The table lists density of states near the Fermi level, surface energy and work function for 7 films with (11-20) faces, calculated with PBE in CP2K.

\begin{tabular}{lrrrrr}
\hline
crystal & crystal structure & film & DOS within 0.2 eV of the Fermi level (states/eV per atom) & surface energy (J/m²) & work function (eV) \\
\hline
Lu(11-20) & hcp & 7.0 Å & 1.80 & 1.13 & 2.789 \\
ScNb(11-20) & WC type & 7.7 Å & 1.58 & 1.41 & 3.126 \\
LaScH4(11-20) & R-3m & 5.5 Å & 0.36 & 0.80 & 2.092 \\
Re(11-20) & hcp & 5.5 Å & 0.97 & 3.31 & 4.742 \\
CoPdSeO(11-20) & R3m & 9.5 Å & 0.71 & 0.31 & 5.041 \\
HfMoN2(11-20) & P-6m2 & 9.0 Å & 0.62 & 1.39 & 3.891 \\
CoPtSi4(11-20) & R-3m & 3.9 Å & 0.44 & 1.37 & 4.710 \\
\hline
\end{tabular}

Across these crystals, the surface energy gives no clear indication of the work function. Of the crystals listed, CoPdSeO(11-20) has the largest work function (5.041 eV) and LaScH4(11-20) the smallest work function (2.092 eV).